Point defects in crystals that contain germanium: maximum shift of a host atom, outward shift of the neighbours and defect formation energy

We calculated the maximum shift of a host atom, outward shift of the neighbours and defect formation energy of 9 point defects in crystals that contain germanium with PET-OMat-S, using UPET 0.3.1. The results are given in the table.

```
crystal     crystal structure                                             defect  max. shift of a host atom (Å)  mean outward shift of neighbours (Å)  defect formation energy (eV)
SiGe4Sn3                   Cm         Sn vacancy (site 3 of 3), cell of 31 atoms                          0.642                                -0.307                           1.6
Si7Ge8Sn                   Cm         Si vacancy (site 6 of 7), cell of 31 atoms                          0.614                                -0.288                           2.2
Si5Ge8Sn3                  Cm         Sn vacancy (site 2 of 3), cell of 31 atoms                          0.566                                -0.355                           2.4
Si10GeSn                   Cm        Si vacancy (site 1 of 10), cell of 35 atoms                          0.514                                -0.287                           2.5
Si11Ge3                    Cm         Ge vacancy (site 3 of 3), cell of 55 atoms                          0.483                                -0.415                           3.4
Si5Ge3                     Pm         Si vacancy (site 4 of 5), cell of 31 atoms                          0.469                                -0.229                           3.3
SiGe3Sn2N8                 Pm  Si-on-Ge antisite (site 1 of 3), cell of 28 atoms                          0.188                                -0.095                          -2.6
Si7Ge2C                    Cm  Ge-on-Si antisite (site 5 of 7), cell of 30 atoms                          0.112                                 0.092                           0.2
MnCo2Ge               Heusler                       Co vacancy, cell of 31 atoms                          0.098                                -0.077                           0.8
```

The Sn vacancy in SiGe4Sn3 has the largest maximum shift of a host atom, at 0.642 Å, and the Co vacancy in MnCo2Ge the smallest, at 0.098 Å. The outward shift of the neighbours tends to fall as the maximum shift of a host atom rises. An exception is the Si vacancy in Si7Ge8Sn. Its maximum shift of a host atom is larger than that of the Ge vacancy in Si11Ge3 (0.614 Å against 0.483 Å), but its outward shift of the neighbours is larger: -0.288 Å against -0.415 Å. Averaged over the 5 crystals that contain tin, the maximum shift of a host atom is 0.505 Å. The other crystals average 0.290 Å. The defects are neutral. Their energies are for atoms exchanged with the pure elements.